Calculations with GPAW at the PBE level supply the maximum atomic spin moment and maximum gap near the Fermi level of the 8 point defects in crystals that contain nitrogen assembled in the table. The geometries entering these calculations stem from an earlier relaxation with LDA.

| crystal | crystal structure | defect | max. spin moment of an atom (μB) | max. gap near the Fermi level (eV) |
|---|---|---|---|---|
| Si2GeN4 | Pm | Ge vacancy (site 2 of 2), cell of 27 atoms | 0.4 | 3.1 |
| Si3Ge3N8 | Pm | Ge vacancy (site 1 of 3), cell of 27 atoms | 0.4 | 2.6 |
| SiGeN2O | Cc | N interstitial, cell of 31 atoms | 0.3 | 1.6 |
| GaAlN2 | P3m1 | H interstitial, cell of 37 atoms | 0.2 | 2.4 |
| HfSi2N4 | Pm | 25% Ga | 0.2 | 2.1 |
| Si9Ge3N16 | P1 | N vacancy (site 7 of 16), cell of 27 atoms | 0.2 | 1.6 |
| Si3N4 | P31c | N vacancy (site 4 of 4), cell of 27 atoms | 0.1 | 2.9 |
| ScAlN2 | R3m | F interstitial, cell of 29 atoms | 0.1 | 2.9 |

Knowing the maximum gap near the Fermi level of a crystal in this set says little about its maximum atomic spin moment, since the two vary without any evident pattern.